Calculated ionisation energy and minimum direct gap for films with (010) faces

Below are 16 films with (010) faces. For each, the ionisation energy and minimum direct gap are given. The values come from PBE+D3(BJ) calculations in CP2K. The atomic positions and cells were relaxed with PBE before this step.

```
crystal           crystal structure    film  ionisation energy (eV)  minimum direct gap (eV)
Ga4InSb2As3(010)               Imm2   8.5 Å                     4.5                    0.361
Mg3Zn2O5(010)                  Immm   8.6 Å                     5.2                    2.371
Ga2InSb3(010)                  Imm2  20.2 Å                     4.4                    0.250
Al3SbAsP(010)                  Imm2   4.1 Å                     5.1                    1.398
Ba3Zn2As4(010)                 C2/m   4.5 Å                     2.7                    0.438
SiO2(010)                        Cc   4.4 Å                     8.3                    5.280
CdHg4TeSe4(010)                Imm2   4.5 Å                     5.3                    1.081
Mg3ZnO4(010)                   C2/m   7.6 Å                     4.6                    1.192
MgSiN2(010)                  Pna2_1   6.5 Å                     5.5                    3.022
La4S5O(010)                      Cm   4.3 Å                     5.1                    2.476
Al2Ga2InAs5(010)                 Cm   4.1 Å                     5.4                    1.790
Ga3AlAs4(010)                    Cm   8.1 Å                     5.3                    1.544
GaIn2AsP2(010)                 Imm2   8.3 Å                     5.0                    0.944
AlGa2InP4(010)                   Cm   4.0 Å                     5.7                    2.149
Mg2ZnO3(010)                   Immm   8.6 Å                     5.1                    2.343
Ga2In3As5(010)                   Cm   8.5 Å                     4.8                    0.922
```

The largest minimum direct gap belongs to SiO2(010), at 5.280 eV. The smallest minimum direct gap belongs to Ga2InSb3(010), at 0.250 eV. In most cases a larger minimum direct gap goes with a higher ionisation energy. This is a tendency, not a law.

Compare La4S5O(010) and Al2Ga2InAs5(010). The minimum direct gap of La4S5O(010) is larger: 2.476 eV against 1.790 eV. But its ionisation energy is lower: 5.1 eV against 5.4 eV. Split the table. The 5 crystals that contain oxygen average 2.732 eV in minimum direct gap. The others average 1.264 eV.